## Crystals of space group P-62m: Young's modulus, elastic constant C11 and volume per atom

This table summarizes Young's modulus, elastic constant C11 and volume per atom of 17 crystals of space group P-62m, as computed at the PBEsol level with the unnamed code.

| crystal | Young's modulus (GPa) | C11 (GPa) | volume per atom (Å³) |
|---|---|---|---|
| TaW2N3 | 516.1 | 687 | 10.24 |
| Ta2MoN3 | 375.2 | 484 | 11.02 |
| Ta2RuN3 | 272.5 | 449 | 10.87 |
| TaPdSi | 272.9 | 355 | 14.79 |
| Pd5Mo | 179.1 | 341 | 14.53 |
| Al2Ir | 210.7 | 331 | 14.40 |
| Fe6Ge2B | 232.0 | 318 | 10.98 |
| TiMoGe | 177.9 | 282 | 15.39 |
| TiNiGe | 223.5 | 272 | 13.49 |
| Zr3Al3PdIr2 | 149.0 | 257 | 17.08 |
| GaFe6Ge2 | 112.9 | 256 | 11.86 |
| Zr3Al3Ag2Pd | 160.4 | 199 | 17.95 |
| ThAlRh | 122.7 | 170 | 19.99 |
| Ca3Ag3SbP2 | 101.6 | 125 | 20.76 |
| Cd6SeS5 | 43.2 | 106 | 20.43 |
| BaCl2 | 41.3 | 60 | 28.06 |
| BaI2 | 27.8 | 40 | 39.97 |

Among all entries, BaI2 has the largest volume per atom at 39.97 Å³, while TaW2N3 has the smallest at 10.24 Å³. A larger volume per atom mostly goes with a lower elastic constant C11, though not in every case.

This does not hold for TaPdSi and GaFe6Ge2: TaPdSi has the larger volume per atom (14.79 Å³ against 11.86 Å³), but its elastic constant C11 is higher (355 GPa against 256 GPa). A further exception is Pd5Mo: its volume per atom of 14.53 Å³ is larger than the 10.98 Å³ of Fe6Ge2B, yet its elastic constant C11 of 341 GPa is higher than that of Fe6Ge2B (318 GPa). Crystals that contain nitrogen (3 in total) have a mean volume per atom of 10.71 Å³, against 18.55 Å³ for the others.